The table lists the mean nearest-neighbour distance and maximum atomic spin moment of 7 films that contain iron, calculated with PBEsol in Quantum ESPRESSO.

<table>
<tr><th>crystal</th><th>crystal structure</th><th>film</th><th>mean nearest-neighbour distance (Å)</th><th>max. spin moment of an atom (μB)</th></tr>
<tr><td>FeB(110)</td><td>I4_1/amd</td><td>6.2 Å</td><td>1.9000</td><td>1.65</td></tr>
<tr><td>Be2Fe(10-10)</td><td>P6_3/mmc</td><td>3.6 Å</td><td>2.1262</td><td>2.25</td></tr>
<tr><td>Fe2Ni(110)</td><td>Cmme</td><td>4.6 Å</td><td>2.3565</td><td>2.73</td></tr>
<tr><td>FeCo2(11-20)</td><td>P-3m1</td><td>4.9 Å</td><td>2.3761</td><td>2.89</td></tr>
<tr><td>FeNi(11-20)</td><td>R-3m</td><td>6.2 Å</td><td>2.4042</td><td>2.95</td></tr>
<tr><td>Fe3Sn(0001)</td><td>P6_3/mmc</td><td>6.4 Å</td><td>2.4926</td><td>2.36</td></tr>
<tr><td>TiFeRu2(110)</td><td>–</td><td>9 Å, Fe at the surface</td><td>2.5136</td><td>3.02</td></tr>
</table>

TiFeRu2(110) has the largest maximum atomic spin moment in the table, 3.02 μB, and FeB(110) the smallest, 1.65 μB. The table shows a tendency for the mean nearest-neighbour distance to increase with the maximum atomic spin moment. FeCo2(11-20) and Fe3Sn(0001) go against this tendency: FeCo2(11-20) has the larger maximum atomic spin moment (2.89 μB against 2.36 μB), yet its mean nearest-neighbour distance is smaller (2.3761 Å against 2.4926 Å).